Each of the 13 crystals that contain strontium in the table has its transverse speed of sound, elastic constant C11 and maximum zone-centre phonon frequency without LO shift from a calculation with PET-OMAD-S, run in UPET.

```json
[
  {"crystal": "SrBr2 (fluorite)", "transverse speed of sound (km/s)": 1.60, "C11 (GPa)": 61.08, "max. phonon at Γ, no LO shift (cm⁻¹)": 111},
  {"crystal": "NaSrSb (half-Heusler)", "transverse speed of sound (km/s)": 1.70, "C11 (GPa)": 38.25, "max. phonon at Γ, no LO shift (cm⁻¹)": 138},
  {"crystal": "SrAl4 (I4/mmm)", "transverse speed of sound (km/s)": 2.12, "C11 (GPa)": 71.11, "max. phonon at Γ, no LO shift (cm⁻¹)": 361},
  {"crystal": "SrOs4Sb12 (Im-3)", "transverse speed of sound (km/s)": 2.13, "C11 (GPa)": 173.10, "max. phonon at Γ, no LO shift (cm⁻¹)": 195},
  {"crystal": "SrAu2Si2 (I4/mmm)", "transverse speed of sound (km/s)": 2.17, "C11 (GPa)": 149.73, "max. phonon at Γ, no LO shift (cm⁻¹)": 387},
  {"crystal": "NaSrP (half-Heusler)", "transverse speed of sound (km/s)": 2.18, "C11 (GPa)": 54.02, "max. phonon at Γ, no LO shift (cm⁻¹)": 198},
  {"crystal": "Sr6GaAs5 (P6_3/mcm)", "transverse speed of sound (km/s)": 2.19, "C11 (GPa)": 58.41, "max. phonon at Γ, no LO shift (cm⁻¹)": 276},
  {"crystal": "SrRh2 (cubic Laves)", "transverse speed of sound (km/s)": 2.23, "C11 (GPa)": 176.26, "max. phonon at Γ, no LO shift (cm⁻¹)": 234},
  {"crystal": "SrAuO2 (P4/mmm)", "transverse speed of sound (km/s)": 2.25, "C11 (GPa)": 258.19, "max. phonon at Γ, no LO shift (cm⁻¹)": 535},
  {"crystal": "SrCuAgGe2 (I-4m2)", "transverse speed of sound (km/s)": 2.35, "C11 (GPa)": 127.42, "max. phonon at Γ, no LO shift (cm⁻¹)": 219},
  {"crystal": "SrPd2Si2 (I4/mmm)", "transverse speed of sound (km/s)": 2.61, "C11 (GPa)": 153.22, "max. phonon at Γ, no LO shift (cm⁻¹)": 316},
  {"crystal": "Sr6SnO8 (Fm-3m)", "transverse speed of sound (km/s)": 3.21, "C11 (GPa)": 166.80, "max. phonon at Γ, no LO shift (cm⁻¹)": 470},
  {"crystal": "SrTiO3 (cubic perovskite)", "transverse speed of sound (km/s)": 4.66, "C11 (GPa)": 328.16, "max. phonon at Γ, no LO shift (cm⁻¹)": 520}
]
```

Crystals with a higher maximum zone-centre phonon frequency without LO shift mostly have a higher transverse speed of sound as well. The tendency does not hold for SrAu2Si2 and SrCuAgGe2. The maximum zone-centre phonon frequency without LO shift of SrAu2Si2 is higher (387 cm⁻¹ against 219 cm⁻¹), but its transverse speed of sound is lower (2.17 km/s against 2.35 km/s). A mean transverse speed of sound of 3.37 km/s holds for the 3 crystals that contain oxygen, against 2.13 km/s for the rest.